The table below lists 6 iodine-doped crystals with their change in volume per atom and distance to the site's neighbours, all calculated with PBEsol in Quantum ESPRESSO.

| crystal | crystal structure | defect | change in volume (%) | mean distance to neighbours (Å) |
|---|---|---|---|---|
| FeSe2 | Pnnm | I-doped, cell of 24 atoms | 2.846 | 2.520 |
| CdHgSeS | P3m1 | I-doped, cell of 36 atoms | 2.188 | 2.998 |
| HgTe | P3_121 | I-doped, cell of 24 atoms | 0.117 | 3.189 |
| PbSe | rock salt | I-doped, cell of 32 atoms | 1.659 | 3.241 |
| PdTeSe | P3m1 | I-doped, cell of 27 atoms | 2.552 | 2.683 |
| Hf2S | P6_3/mmc | I-doped, cell of 24 atoms | 2.458 | 2.789 |

There is a general tendency for the change in volume per atom to be smaller in crystals whose distance to the site's neighbours is larger. Not every pair follows this. Although I-doped PbSe has a larger distance to the site's neighbours than I-doped HgTe (3.241 Å against 3.189 Å), its change in volume per atom is larger (1.659 % against 0.117 %).